### Formation energies of crystals that contain nitrogen from calculation

For 13 crystals that contain nitrogen, the formation energies given in the table were obtained from PBEsol calculations performed with GPAW 26.7.0. The mean atomic mass given in the table follows from the composition alone and does not depend on the calculations.

```
crystal      structure  formation energy (eV/atom)  mean atomic mass (u)
BaSrTa2N2O4      I-42m                     -2.3996                 67.89
Zr2HfW3N6           P3                     -1.0602                 83.04
VZn4N4           P-43m                      0.0435                 40.94
ZrHfMo4N6        P-3m1                     -0.8798                 61.46
YScAlN3           Imm2                     -1.5595                 33.81
Hf3Ti2CrN6          Pm                     -1.6256                 63.94
Nb2CrN3          P-6m2                     -0.9748                 46.64
Mg3NF3           Pm-3m                     -2.5792                 20.56
CdCN2            I-42d                      0.0944                 38.11
Ti2Mo2CN3         Imm2                     -0.9645                 42.71
Zr2MoN3         I4/mmm                     -1.4088                 53.40
NbVN2             Ama2                     -1.2551                 42.97
TaVN2             Imm2                     -1.3088                 64.98
```

No systematic connection between the formation energy and the mean atomic mass is apparent in these data. The formation energy is highest for CdCN2 (0.0944 eV/atom) and lowest for Mg3NF3 (-2.5792 eV/atom).